Here we have 9 crystals that contain nickel, and for each one the table lists the maximum zone-centre phonon frequency without LO shift and elastic constant C12, all calculated with PBEsol in Quantum ESPRESSO.

```
crystal                max. phonon at Γ, no LO shift (cm⁻¹)  C12 (GPa)
Ti2Ni (antifluorite)                                    260        111
ScNi2Sn (Heusler)                                       248        122
YNiSb (half-Heusler)                                    202         48
Al2NiRh (P4/mmm)                                        401        148
NiAs (NiAs type)                                        298        135
NiH (rock salt)                                         614        180
TaAlNi2 (Heusler)                                       304        190
MgNiAs (half-Heusler)                                   289         74
InNi (P6/mmm)                                           246         92
```

As a rough rule in this table, a higher elastic constant C12 goes along with a higher maximum zone-centre phonon frequency without LO shift, with some exceptions. Not every pair fits. With 122 GPa, ScNi2Sn has a higher elastic constant C12 than MgNiAs (74 GPa), and still its maximum zone-centre phonon frequency without LO shift of 248 cm⁻¹ is lower than that of MgNiAs, 289 cm⁻¹.